**Crystals that contain zirconium: elastic constant C11, elastic constant C33 and elastic constant C12**

The table lists the elastic constant C11, elastic constant C33 and elastic constant C12 of 14 crystals that contain zirconium, calculated with MACE-MPA-0 in MACE 0.3.16.

| crystal | structure | C11 (GPa) | C33 (GPa) | C12 (GPa) |
|---|---|---|---|---|
| BaZrAl4Au4 | P4mm | 117 | 89 | 52.95 |
| ZrNbSi | P3m1 | 129 | 157 | 68.14 |
| ZrNbPb2O6 | P4mm | 198 | 169 | 74.82 |
| ZrMoCS | P-6m2 | 268 | 220 | 123.60 |
| ZrSiC2 | P6_3mc | 203 | 221 | 119.77 |
| ZrGeO4 | I-4m2 | 256 | 229 | 108.10 |
| Sr2ZrPbO6 | P4/m | 188 | 268 | 85.38 |
| ZrC | wurtzite | 181 | 279 | 146.04 |
| ZrHfGeSnO8 | I-4 | 296 | 288 | 227.30 |
| Zr5C2O3 | R-3m | 369 | 295 | 179.31 |
| ZrSi5SnC5 | P3m1 | 266 | 315 | 89.10 |
| Zr3Hf4N7 | R-3m | 430 | 397 | 172.67 |
| Zr2HfCN2 | P3m1 | 472 | 437 | 149.20 |
| ZrHf5C2N4 | P-3m1 | 483 | 461 | 166.14 |

ZrHf5C2N4 has the highest elastic constant C11 in the table, 483 GPa, and BaZrAl4Au4 has the lowest elastic constant C11, 117 GPa. The elastic constant C33 and the elastic constant C11 tend to rise together: a higher elastic constant C33 usually comes with a higher elastic constant C11. The tendency does not hold for ZrC and ZrMoCS. Although ZrC has a higher elastic constant C33 (279 GPa against 220 GPa), its elastic constant C11 of 181 GPa is lower than the 268 GPa of ZrMoCS. The 3 crystals that contain nitrogen have a mean elastic constant C11 of 462 GPa, the others a mean of 225 GPa.